## Calculated values of mean nearest-neighbour distance and elastic constant C11: crystals of space group I4/mmm

Listed here are 17 crystals of space group I4/mmm together with their mean nearest-neighbour distance and elastic constant C11, as calculated in UPET 0.3.1 at the PET-OMat-S level. The mean atomic mass given for each crystal follows from its formula alone.

```
crystal,mean nearest-neighbour distance (Å),C11 (GPa),mean atomic mass (u)
In,3.344,55.09,115
Al3Sb,2.900,66.26,51
TaAl2Ag,2.847,201.00,86
AlCuPt2,2.662,267.38,120
GaRu3,2.650,287.64,93
Zn5Te4S,2.647,67.29,87
ZrPd7As2,2.618,179.23,99
WSi2,2.610,374.73,80
Cu8Pt,2.541,245.39,78
Al3Co4,2.454,190.23,45
Co2Cu,2.447,289.51,60
Co3Pt2Si10,2.346,228.25,57
Co4RuSi10,2.331,244.82,41
ZrHf4C5,2.319,446.99,87
YSc2GaN4,2.196,295.19,38
Sc2GaN3,2.165,375.24,34
HfTi6N7,2.106,467.28,40
```

The highest elastic constant C11 here belongs to HfTi6N7 (467.28 GPa), and the lowest to In (55.09 GPa). As a rule, though not always, a higher elastic constant C11 comes with a smaller mean nearest-neighbour distance. AlCuPt2 does not follow this pattern: its elastic constant C11 is higher than that of Al3Co4 (267.38 GPa against 190.23 GPa), yet its mean nearest-neighbour distance is larger (2.662 Å against 2.454 Å).